Density and lattice parameter a for a set of crystals with the spinel structure

Below are 10 crystals with the spinel structure. Their density and lattice parameter a come from MACE-MPA-0 calculations run in MACE 0.3.16. The mean atomic mass is read off the formula, so it does not depend on the calculations.

| crystal | mean atomic mass (u) | density (g/cm³) | a (Å) |
|---|---|---|---|
| Mn2ZnTe4 | 98 | 5.8 | 11.60 |
| Y2ZnSe4 | 80 | 4.8 | 11.57 |
| AlPt2O4 | 69 | 9.4 | 8.80 |
| Cr2NiSe4 | 68 | 5.9 | 10.28 |
| MgIn2O4 | 45 | 5.7 | 9.03 |
| LiNi2S4 | 36 | 3.7 | 9.68 |
| MgGa2O4 | 33 | 5.0 | 8.44 |
| AlNi2O4 | 30 | 5.0 | 8.20 |
| MnAl2O4 | 25 | 4.0 | 8.30 |
| MgAl2O4 | 20 | 3.5 | 8.16 |

Sorting by density roughly sorts by mean atomic mass as well, in the same direction. Compare MgIn2O4 and Y2ZnSe4: the density is 5.7 g/cm³ for MgIn2O4 and 4.8 g/cm³ for Y2ZnSe4, while the mean atomic mass is 45 u and 80 u. So here the higher density goes with the lower mean atomic mass. The density of Y2ZnSe4 is lower than that of MgIn2O4 even though its atoms are heavier. The reason is that they take up more room, 27.67 Å³ per atom against 13.17 Å³. Density is mean atomic mass divided by volume per atom, so the extra volume more than offsets the extra mass.